This table gives the maximum atomic spin moment and maximum gap near the Fermi level for 7 point defects in crystals that contain oxygen. The values come from calculations with HSE06, done in Quantum ESPRESSO. These calculations start from structures relaxed with r2SCAN.

| crystal | crystal structure | defect | max. spin moment of an atom (μB) | max. gap near the Fermi level (eV) |
|---|---|---|---|---|
| Li3TaO4 | I-43m | Li vacancy, cell of 31 atoms | 0.2 | 5.2 |
| TiO2 | P6_222 | 16.7% Br | 0.3 | 3.4 |
| Sr3P2O8 | R-3m | P vacancy, cell of 51 atoms | 0.3 | 3.1 |
| Ta3NbO10 | Cm | 10% N | 0.6 | 2.6 |
| MgZn2O3 | Imm2 | 25% Mn | 4.0 | 2.0 |
| KLaTi2O6 | P4/mmm | 16.7% N | 0.7 | 1.1 |
| Sr2ZrTiO6 | I4/m | 16.7% N | 0.6 | 0.7 |

Most crystals with a larger maximum atomic spin moment have a smaller maximum gap near the Fermi level. The rule is not strict. MgZn2O3 with 25% Mn does not fit the pattern when set beside Sr2ZrTiO6 with 16.7% N. Its maximum atomic spin moment is larger (4.0 μB against 0.6 μB). Its maximum gap near the Fermi level is larger (2.0 eV against 0.7 eV). The maximum gap near the Fermi level averages 1.7 eV over the 3 crystals that contain titanium. Over the rest it averages 3.2 eV. At the top of the range in maximum gap near the Fermi level stands the Li vacancy in Li3TaO4, with 5.2 eV. At the bottom stands Sr2ZrTiO6 with 16.7% N, with 0.7 eV.